### Films that contain tantalum, with mean nearest-neighbour distance, work function, density of states near the Fermi level and surface energy

Given below are mean nearest-neighbour distance, work function, density of states near the Fermi level and surface energy of 8 films that contain tantalum, as calculated with PBEsol using the unnamed code.

| crystal | crystal structure | film | mean nearest-neighbour distance (Å) | work function (eV) | DOS within 0.2 eV of the Fermi level (states/eV per atom) | surface energy (J/m²) |
|---|---|---|---|---|---|---|
| HfTa2Nb2C5(010) | Cm | 6.7 Å | 2.156 | 3.390 | 0.30 | 1.766 |
| Hf2Ta3C5(010) | Immm | 9.0 Å | 2.166 | 3.654 | 0.22 | 1.761 |
| Ta2Mo2CN(100) | I-4m2 | 4.3 Å | 2.096 | 4.139 | 0.73 | 2.325 |
| TaNb4Ru5(100) | C2/m | 6.6 Å | 2.574 | 4.226 | 0.91 | 2.761 |
| TaNb4Mo5(110) | P4/mmm | 4.5 Å | 2.620 | 4.507 | 1.43 | 2.888 |
| TiTaAl2Ru4(11-20) | R-3m | 10.7 Å | 2.562 | 4.651 | 0.42 | 2.736 |
| TaWMo2(110) | Heusler | 6.7 Å | 2.682 | 4.774 | 1.05 | 3.348 |
| Ta2NbW5(100) | I4/mmm | 6.8 Å | 2.713 | 4.825 | 0.91 | 3.376 |

- A tendency is seen: as the surface energy rises, the work function mostly rises with it.
- Against this trend, the work function of HfTa2Nb2C5(010) (3.390 eV) is smaller than that of Hf2Ta3C5(010) (3.654 eV), even though the surface energy of HfTa2Nb2C5(010) (1.766 J/m²) is higher than that of Hf2Ta3C5(010) (1.761 J/m²).
- The surface energy ranges from 1.761 J/m² for Hf2Ta3C5(010) to 3.376 J/m² for Ta2NbW5(100).